For 15 crystals of space group P4/mmm that contain oxygen I calculated the minimum optical phonon frequency and electronic permittivity with PBE, using VASP 6.6.1. The results are in the table.

| crystal | min. optical phonon at Γ (cm⁻¹) | electronic relative permittivity |
|---|---|---|
| LaScGa2O6 | -275 | 6.1 |
| KScTi2O6 | -263 | 7.0 |
| NaLiTa2O6 | -209 | 5.2 |
| SrTi2SnO6 | -173 | 7.6 |
| ZrHfSn2O6 | -171 | 7.5 |
| SrTi2PbO6 | -162 | 7.3 |
| Sr2ZrHfO6 | -155 | 4.5 |
| CaZr2PbO6 | -151 | 5.7 |
| BaCaSn2O6 | -125 | 4.6 |
| RbNaTa2O6 | -87 | 5.5 |
| Sr2InAgO4 | -86 | 4.5 |
| BaSn2PbO6 | -81 | 5.5 |
| Li6BrClO2 | 106 | 3.4 |
| Li5CuSO2 | 140 | 4.0 |
| Mg3ZnO4 | 146 | 3.7 |

Of all entries, Mg3ZnO4 comes out with the highest minimum optical phonon frequency (146 cm⁻¹). The lowest minimum optical phonon frequency is that of LaScGa2O6, at -275 cm⁻¹. On the whole, the electronic permittivity is lower where the minimum optical phonon frequency is higher. I note BaSn2PbO6 against Sr2ZrHfO6 as an exception: the minimum optical phonon frequency is -81 cm⁻¹ vs. -155 cm⁻¹, so the minimum optical phonon frequency of BaSn2PbO6 is higher, while its electronic permittivity, 5.5, is higher than the 4.5 I get for Sr2ZrHfO6.

I list imaginary phonon frequencies as negative numbers here. Wherever one appears, the structure is not stable as it stands.